**Ionisation energy and band gap for a set of films that contain zinc**

Below are 8 films that contain zinc with their ionisation energy and band gap. The values come from calculations with PBE+D3(BJ), run in GPAW 26.7.0. The crystal structures were relaxed beforehand with a different method, PBE.

| crystal | crystal structure | film | ionisation energy (eV) | band gap (eV) |
|---|---|---|---|---|
| MgZn2SeS2(100) | I-4m2 | 8.0 Å | 6.0 | 2.3 |
| Zn2SeS(11-20) | P3m1 | 7.9 Å | 6.0 | 2.3 |
| ZnS(10-10) | – | 13 Å, S at the surface | 6.0 | 2.2 |
| MgZnSe2(11-20) | P3m1 | 6.2 Å | 6.0 | 2.5 |
| ZnCdO2(11-20) | P3m1 | 5.2 Å | 5.8 | 1.1 |
| ZnCdTe2(11-20) | P3m1 | 6.8 Å | 5.5 | 1.9 |
| LiZnSb(10-10) | P6_3mc | 15.5 Å | 4.2 | 0.3 |
| LiZnP(110) | half-Heusler | 10.2 Å | 4.1 | 1.2 |

The ionisation energy and the band gap tend to rise together. A higher ionisation energy mostly goes with a larger band gap. One exception is ZnCdO2(11-20). It has a higher ionisation energy than ZnCdTe2(11-20) (5.8 eV against 5.5 eV), but a smaller band gap (1.1 eV against 1.9 eV). The band gap is largest for MgZnSe2(11-20) (2.5 eV) and smallest for LiZnSb(10-10) (0.3 eV).